# Table of mean nearest-neighbour distance, formation energy and density for crystals that contain selenium

My calculations with PBE in GPAW 26.7.0 gave the mean nearest-neighbour distance, formation energy and density of the 11 crystals that contain selenium shown in the table. The mean atomic mass follows from the formula of each crystal and was not obtained from the calculations.

```json
[
  {"crystal": "Ti2P4Se (P-6m2)", "mean nearest-neighbour distance (Å)": 2.377, "mean atomic mass (u)": 42.7, "formation energy (eV/atom)": -0.11, "density (g/cm³)": 3.09},
  {"crystal": "Li4Y3GaSe8 (R3m)", "mean nearest-neighbour distance (Å)": 2.549, "mean atomic mass (u)": 62.2, "formation energy (eV/atom)": -1.27, "density (g/cm³)": 3.64},
  {"crystal": "Cs2Se (P2_1/c)", "mean nearest-neighbour distance (Å)": 3.600, "mean atomic mass (u)": 114.9, "formation energy (eV/atom)": -1.07, "density (g/cm³)": 4.10},
  {"crystal": "Li3TlTeSe2 (P4/mmm)", "mean nearest-neighbour distance (Å)": 2.828, "mean atomic mass (u)": 73.0, "formation energy (eV/atom)": -0.61, "density (g/cm³)": 4.48},
  {"crystal": "AlGaSe3 (R-3)", "mean nearest-neighbour distance (Å)": 2.554, "mean atomic mass (u)": 66.7, "formation energy (eV/atom)": -0.60, "density (g/cm³)": 5.10},
  {"crystal": "ZrCrAgSe4 (P2/m)", "mean nearest-neighbour distance (Å)": 2.630, "mean atomic mass (u)": 81.0, "formation energy (eV/atom)": -0.77, "density (g/cm³)": 5.72},
  {"crystal": "InAgSe (P4/mmm)", "mean nearest-neighbour distance (Å)": 2.795, "mean atomic mass (u)": 100.6, "formation energy (eV/atom)": 0.05, "density (g/cm³)": 5.78},
  {"crystal": "ZrHf2TiSe8 (C222)", "mean nearest-neighbour distance (Å)": 2.605, "mean atomic mass (u)": 94.0, "formation energy (eV/atom)": -1.12, "density (g/cm³)": 5.98},
  {"crystal": "Zn5Te4Se (C2/m)", "mean nearest-neighbour distance (Å)": 2.733, "mean atomic mass (u)": 91.6, "formation energy (eV/atom)": -0.22, "density (g/cm³)": 6.55},
  {"crystal": "FeMo4Se8 (F-43m)", "mean nearest-neighbour distance (Å)": 2.448, "mean atomic mass (u)": 82.4, "formation energy (eV/atom)": -0.48, "density (g/cm³)": 6.64},
  {"crystal": "CoSe2 (Pa-3)", "mean nearest-neighbour distance (Å)": 2.414, "mean atomic mass (u)": 72.3, "formation energy (eV/atom)": -0.27, "density (g/cm³)": 7.26}
]
```

As far as I can see, the mean nearest-neighbour distance tends to be larger where the mean atomic mass is higher, with some exceptions. I noticed at least one case that does not fit. With 94.0 u, the mean atomic mass of ZrHf2TiSe8 is higher than the 73.0 u of Li3TlTeSe2, but the mean nearest-neighbour distance of ZrHf2TiSe8 is smaller, at 2.605 Å against 2.828 Å. The comparison of FeMo4Se8 with AlGaSe3 breaks the tendency too: FeMo4Se8 has a higher mean atomic mass, 82.4 u rather than 66.7 u, but a mean nearest-neighbour distance that is smaller, 2.448 Å rather than 2.554 Å. At the top of the range for mean nearest-neighbour distance is Cs2Se with 3.600 Å, and at the bottom is Ti2P4Se with 2.377 Å.